Table of substitution energy and change in volume per atom: point defects in crystals that contain aluminium

Calculated with r2SCAN in the unnamed code: substitution energy and change in volume per atom of 14 point defects in crystals that contain aluminium.

| crystal | crystal structure | defect | substitution energy (eV) | change in volume (%) |
|---|---|---|---|---|
| MgAl2O4 | Cmcm | Se-doped, cell of 70 atoms | 8.3 | 3.4 |
| Al2O3 | R3m | Si-doped, cell of 35 atoms | 5.3 | 1.3 |
| AlInB2P4 | Amm2 | Sn-doped, cell of 32 atoms | 2.5 | 1.5 |
| Al4SbP3 | Cm | Si-doped, cell of 32 atoms | 2.4 | 0.6 |
| AlP | NiAs type | Sn-doped, cell of 72 atoms | 1.7 | 1.0 |
| AlIn4Sb2P3 | R3m | Sn-doped, cell of 30 atoms | 1.3 | -0.1 |
| AlCo | CsCl type | Zn-doped, cell of 32 atoms | 1.1 | 0.0 |
| Al | fcc | Ge-doped, cell of 36 atoms | 0.6 | 0.3 |
| Ti4Al3Ga | Pmmm | Zr-doped, cell of 32 atoms | 0.1 | 1.3 |
| TiV3Al2C2 | P3m1 | Ga-doped, cell of 32 atoms | 0.0 | -0.1 |
| Al4CuPt3 | R3 | Li-doped, cell of 32 atoms | -0.3 | 0.3 |
| Mn3Al10 | P6_3/mmc | Co-doped, cell of 26 atoms | -0.4 | -1.0 |
| AlGa2In3N6 | Cm | Si-doped, cell of 36 atoms | -0.5 | -0.6 |
| Y3AlN4 | R-3m | O-doped, cell of 32 atoms | -3.1 | -0.6 |

Crystals with a higher substitution energy mostly have a larger change in volume per atom as well. The tendency does not always hold. For Sn-doped AlIn4Sb2P3, the substitution energy is higher than for Zr-doped Ti4Al3Ga (1.3 eV against 0.1 eV), and still its change in volume per atom is smaller (-0.1 % against 1.3 %). Of all entries, Se-doped MgAl2O4 shows the highest substitution energy (8.3 eV) and O-doped Y3AlN4 the lowest (-3.1 eV). Each defect is neutral, and its energy counts atoms exchanged with the pure elements.